## Table of minimum direct gap and lattice parameter a for crystals with the zinc-blende structure

Below are 6 crystals with the zinc-blende structure with their minimum direct gap and lattice parameter a. Each value was calculated in VASP with PBE.

```
crystal	minimum direct gap (eV)	a (Å)
AgBr	1.13	6.3091
RuGe	0.32	5.4973
RuSi	0.42	5.3152
BeO	7.37	3.8285
RbF	4.94	6.2862
KCl	4.76	7.0706
```

Among these crystals, the lattice parameter a of KCl is largest, at 7.0706 Å. The lattice parameter a of BeO is smallest, at 3.8285 Å. In this table, the lattice parameter a says little about the minimum direct gap.